### Elemental crystals: mean nearest-neighbour distance and density

With LDA in Quantum ESPRESSO, we calculate the mean nearest-neighbour distance and density of 14 elemental crystals and list them below.

| crystal | structure | mean nearest-neighbour distance (Å) | density (g/cm³) |
|---|---|---|---|
| C | I4/mmm | 1.506 | 3.43 |
| Se | P3_121 | 2.445 | 5.72 |
| Sn | P6_3/mmc | 2.797 | 5.83 |
| Ge | Ia-3 | 2.431 | 5.94 |
| Se | Pm-3m | 2.767 | 6.19 |
| Sn | Ia-3 | 2.819 | 6.50 |
| Sb | Pm-3m | 3.040 | 7.20 |
| Nb | fcc | 2.924 | 8.72 |
| Ni | fcc | 2.422 | 9.70 |
| Mo | bcc | 2.693 | 10.59 |
| Tc | hcp | 2.670 | 11.82 |
| Rh | bcc | 2.608 | 12.52 |
| Au | bcc | 2.782 | 19.73 |
| Re | fcc | 2.731 | 21.48 |

The mean nearest-neighbour distance does not follow the density in any clear way across these crystals. Re has the highest density in the table, 21.48 g/cm³, and C has the lowest density, 3.43 g/cm³.